Calculations with PBEsol in GPAW 26.7.0 provide the volume per atom, density and density of states near the Fermi level of the 17 crystals of space group F-43m gathered in the table below.

| crystal | volume per atom (Å³) | density (g/cm³) | DOS within 0.2 eV of the Fermi level (states/eV per atom) |
|---|---|---|---|
| KLaHfBiO6 | 14.879 | 7.4 | 0.22 |
| LiAlAgAu | 15.678 | 9.0 | 0.26 |
| TiTaIrMo | 15.403 | 13.9 | 0.30 |
| LiAgPtSn | 16.367 | 10.9 | 0.31 |
| InAgAuPd | 17.049 | 12.8 | 0.32 |
| TaAlCuPt | 14.853 | 13.0 | 0.49 |
| MnInNiAu | 15.400 | 11.5 | 0.57 |
| TiInAgPd | 16.632 | 9.4 | 0.60 |
| ScHfNi4 | 13.236 | 9.6 | 0.67 |
| Mn2CoSi | 10.781 | 7.6 | 0.76 |
| FePd2Pt | 14.336 | 13.4 | 0.79 |
| LuAlNiRe | 15.403 | 12.0 | 0.80 |
| ZrTiIrMo | 16.066 | 11.0 | 0.84 |
| NaMg4Sc | 24.602 | 1.9 | 0.87 |
| ZrNi4Pd | 12.523 | 9.6 | 1.04 |
| ScHfCo4 | 12.890 | 9.9 | 1.11 |
| AlAgRhRu | 14.294 | 9.8 | 1.17 |

Among these crystals the density is highest for TiTaIrMo, at 13.9 g/cm³, and lowest for NaMg4Sc, at 1.9 g/cm³. If one sets the density of states near the Fermi level against the density, no consistent pattern emerges for these crystals. Among the 3 crystals that contain scandium, the density is 7.1 g/cm³ on average, while the remaining crystals give a mean of 10.8 g/cm³. Although the density of LiAgPtSn (10.9 g/cm³) is close to that of ZrTiIrMo (11.0 g/cm³), the two are clearly apart in density of states near the Fermi level, with 0.31 states/eV per atom against 0.84 states/eV per atom.